The table lists 15 films that contain arsenic together with their minimum direct gap and ionisation energy, as calculated with PBE+D3(BJ) in CP2K 2026.2. All geometries come from an earlier relaxation with PBEsol.

\begin{tabular}{lrrrr}
\hline
crystal & crystal structure & film & minimum direct gap (eV) & ionisation energy (eV) \\
\hline
Sr3As4(010) & Fdd2 & 8.9 Å & 0.763 & 3.275 \\
Al2In3Sb4As(11-20) & R3m & 8.9 Å & 1.135 & 4.713 \\
Ga3Sb2As(100) & I-4m2 & 4.2 Å & 0.760 & 4.739 \\
In2SbAs(11-20) & R3m & 4.5 Å & 1.515 & 4.844 \\
Al2GaSb2As(100) & Imm2 & 8.5 Å & 1.048 & 4.941 \\
In5Sb2As3(11-20) & R3m & 4.4 Å & 1.581 & 4.968 \\
Al4SbAsP2(11-20) & R3m & 10.0 Å & 0.778 & 4.999 \\
AlGa2As3(010) & Imm2 & 12.1 Å & 1.317 & 5.048 \\
BAs(110) & zinc blende & 11.8 Å & 1.266 & 5.053 \\
Ga2InAs2P(11-20) & P3m1 & 6.1 Å & 0.681 & 5.091 \\
Mg2AsI(11-20) & R3m & 8.8 Å & 1.529 & 5.239 \\
In5As2P3(100) & I-4m2 & 4.2 Å & 1.715 & 5.303 \\
Ga3AsP2(010) & Cm & 5.8 Å & 0.655 & 5.325 \\
AlGa4AsP4(100) & Imm2 & 7.8 Å & 1.671 & 5.399 \\
Al3AsP2(11-20) & P3m1 & 9.8 Å & 1.037 & 5.522 \\
\hline
\end{tabular}

The ionisation energy is highest for Al3AsP2(11-20) and lowest for Sr3As4(010), with values of 5.522 eV and 3.275 eV. Put side by side, the ionisation energy and minimum direct gap values show no clear pattern. Averaged over the 6 crystals that contain phosphorus, the ionisation energy is 5.273 eV. The other crystals average 4.758 eV.